Calculations with PBEsol+DMFT, carried out in w2dynamics 1.1.5 on the bands of Quantum ESPRESSO 7.5, provide the maximum instantaneous d-shell moment, Sommerfeld coefficient, maximum lasting d-shell moment and quasiparticle mass enhancement of the 12 crystals of two elements listed in the table below. The crystal structures used in these calculations had previously been relaxed with r2SCAN. DMFT describes the paramagnet at 600 K.

```
crystal   structure  max. instantaneous moment of a d shell (μB)  Sommerfeld coefficient γ (mJ/(K²·mol of atoms))  max. lasting moment of a d shell (μB)  mass enhancement
CoPt         P4/mmm                                          1.9                                            22.58                                   1.41               3.3
CrNi4          I4/m                                          2.3                                             5.32                                   0.88               1.8
NiPt3    Cu3Au type                                          1.1                                             6.48                                   0.48               1.7
Ta2V         I4/mmm                                          1.9                                             4.20                                   0.46               1.2
VS2          rutile                                          1.9                                             3.12                                   0.46               1.4
Pt2Mo        I4/mmm                                          1.8                                             1.57                                   0.35               1.3
Pt2Rh        I4/mmm                                          1.3                                             5.50                                   0.26               1.1
InNi3      P6_3/mmc                                          1.0                                             6.34                                   0.18               1.9
Al5Mo          R-3c                                          1.7                                             0.68                                   0.10               1.1
TaPd      CsCl type                                          0.8                                             2.82                                   0.03               1.0
Al3Rh2        P-3m1                                          1.1                                             1.43                                   0.03               1.0
Pd4W           I4/m                                          0.8                                             1.95                                   0.02               1.0
```

On the whole, the maximum lasting d-shell moment is larger where the maximum instantaneous d-shell moment is larger. Compared with NiPt3, Pt2Mo has the larger maximum instantaneous d-shell moment (1.8 μB against 1.1 μB) and nevertheless the smaller maximum lasting d-shell moment (0.35 μB against 0.48 μB), contrary to the tendency.